Below you find the bulk modulus, lattice parameter a, Fermi velocity and density of 6 crystals with the rock-salt structure. None of these values were measured. They were calculated with PBE+rVV10L in VASP 6.6.1.

```json
[
  {"crystal": "SnC", "bulk modulus (GPa)": 140, "a (Å)": 4.78, "mean Fermi velocity (×10⁵ m/s)": 6.632, "density (g/cm³)": 7.94},
  {"crystal": "SnSb", "bulk modulus (GPa)": 55, "a (Å)": 6.15, "mean Fermi velocity (×10⁵ m/s)": 13.290, "density (g/cm³)": 6.85},
  {"crystal": "InAs", "bulk modulus (GPa)": 66, "a (Å)": 5.72, "mean Fermi velocity (×10⁵ m/s)": 8.072, "density (g/cm³)": 6.73},
  {"crystal": "SnAs", "bulk modulus (GPa)": 69, "a (Å)": 5.77, "mean Fermi velocity (×10⁵ m/s)": 14.466, "density (g/cm³)": 6.68},
  {"crystal": "SnP", "bulk modulus (GPa)": 79, "a (Å)": 5.57, "mean Fermi velocity (×10⁵ m/s)": 13.681, "density (g/cm³)": 5.77},
  {"crystal": "TiN", "bulk modulus (GPa)": 287, "a (Å)": 4.24, "mean Fermi velocity (×10⁵ m/s)": 7.093, "density (g/cm³)": 5.40}
]
```

Which crystal has the highest Fermi velocity? The answer is SnAs, with 14.466 ×10⁵ m/s. The lowest Fermi velocity is found for SnC, with 6.632 ×10⁵ m/s. Now compare the lattice parameter a with the Fermi velocity. Crystals with a larger lattice parameter a mostly have a higher Fermi velocity as well. This is a tendency, not a strict rule. The trend has exceptions, and SnC and TiN are one example. SnC has a larger lattice parameter a than TiN (4.78 Å versus 4.24 Å). Still, the Fermi velocity of SnC is lower (6.632 ×10⁵ m/s versus 7.093 ×10⁵ m/s). InAs and SnAs make an instructive pair. The lattice parameter a is 5.72 Å for InAs and 5.77 Å for SnAs. The Fermi velocity, however, is 8.072 ×10⁵ m/s for InAs and 14.466 ×10⁵ m/s for SnAs.